**Crystals of space group P3m1 that contain tin compared by lattice parameter a, formation energy and density**

This section collects lattice parameter a, formation energy and density for 9 crystals of space group P3m1 that contain tin. The values are results of WC calculations carried out with SIESTA. The results here do not indicate whether every crystal listed can be made. Several may exist only on paper.

| crystal | a (Å) | formation energy (eV/atom) | density (g/cm³) |
|---|---|---|---|
| Cu7Ag2Sn2Bi | 4.442 | 0.151 | 9.8 |
| Cu7Ag2Sn2Sb | 4.417 | 0.110 | 9.3 |
| InCu7Ag2Sn2 | 4.380 | 0.059 | 9.4 |
| GeSn | 4.353 | 0.075 | 5.4 |
| Si2SnPb | 4.315 | 0.325 | 5.5 |
| ZnSnTeSe | 4.303 | −0.216 | 4.9 |
| Si3Sn | 4.039 | 0.142 | 3.6 |
| Si2Ge2SnC | 3.801 | 0.370 | 4.6 |
| MgCd3Sn2O6 | 3.561 | −1.321 | 5.8 |

- Of all entries, MgCd3Sn2O6 shows the smallest lattice parameter a, 3.561 Å, and Cu7Ag2Sn2Bi the largest, 4.442 Å.
- The density and the lattice parameter a tend to rise together: a higher density usually comes with a larger lattice parameter a.
- An exception is found in MgCd3Sn2O6 and ZnSnTeSe. The density is 5.8 g/cm³ for MgCd3Sn2O6 and 4.9 g/cm³ for ZnSnTeSe, so MgCd3Sn2O6 has the higher density, while its lattice parameter a, 3.561 Å, is smaller than that of ZnSnTeSe, 4.303 Å.